## Results for films that contain oxygen: band gap, ionisation energy and electron affinity

The calculations used rVV10 as implemented in VASP. They were carried out for 10 films that contain oxygen. The table gives the resulting band gap, ionisation energy and electron affinity. Before these calculations, all structures were relaxed with PBEsol.

```json
[
  {"crystal": "Ta3P3Se2O13(100)", "crystal structure": "–", "film": "10 Å, Se at the surface", "band gap (eV)": 0.743, "ionisation energy (eV)": 5.6, "electron affinity (eV)": 4.83},
  {"crystal": "Li9AgO5(311)", "crystal structure": "–", "film": "14 Å, Ag at the surface", "band gap (eV)": 1.014, "ionisation energy (eV)": 5.0, "electron affinity (eV)": 3.96},
  {"crystal": "Mg2CdO3(010)", "crystal structure": "Immm", "film": "8.9 Å", "band gap (eV)": 1.785, "ionisation energy (eV)": 5.2, "electron affinity (eV)": 3.40},
  {"crystal": "TaPO5(100)", "crystal structure": "–", "film": "10 Å, O at the surface", "band gap (eV)": 2.485, "ionisation energy (eV)": 7.6, "electron affinity (eV)": 5.13},
  {"crystal": "Li2O(311)", "crystal structure": "–", "film": "14 Å, Li at the surface", "band gap (eV)": 2.522, "ionisation energy (eV)": 4.4, "electron affinity (eV)": 1.87},
  {"crystal": "Ba2HfO4(001)", "crystal structure": "I4/mmm", "film": "20.0 Å", "band gap (eV)": 2.561, "ionisation energy (eV)": 4.0, "electron affinity (eV)": 1.42},
  {"crystal": "Ga2O3(0001)", "crystal structure": "R-3c", "film": "6.7 Å", "band gap (eV)": 3.060, "ionisation energy (eV)": 7.4, "electron affinity (eV)": 4.29},
  {"crystal": "LiTaO3(11-20)", "crystal structure": "R3c", "film": "7.7 Å", "band gap (eV)": 3.103, "ionisation energy (eV)": 7.1, "electron affinity (eV)": 4.04},
  {"crystal": "Al2O3(11-20)", "crystal structure": "R3m", "film": "9.1 Å", "band gap (eV)": 3.219, "ionisation energy (eV)": 6.8, "electron affinity (eV)": 3.63},
  {"crystal": "SiO2(101)", "crystal structure": "rutile", "film": "9.0 Å", "band gap (eV)": 3.723, "ionisation energy (eV)": 7.2, "electron affinity (eV)": 3.46}
]
```

The ionisation energy and the electron affinity tend to rise together. This holds for most, though not necessarily all, entries. SiO2(101) does not fit this pattern when set beside Ta3P3Se2O13(100). Its ionisation energy is higher, 7.2 eV against 5.6 eV. Its electron affinity is smaller, 3.46 eV against 4.83 eV.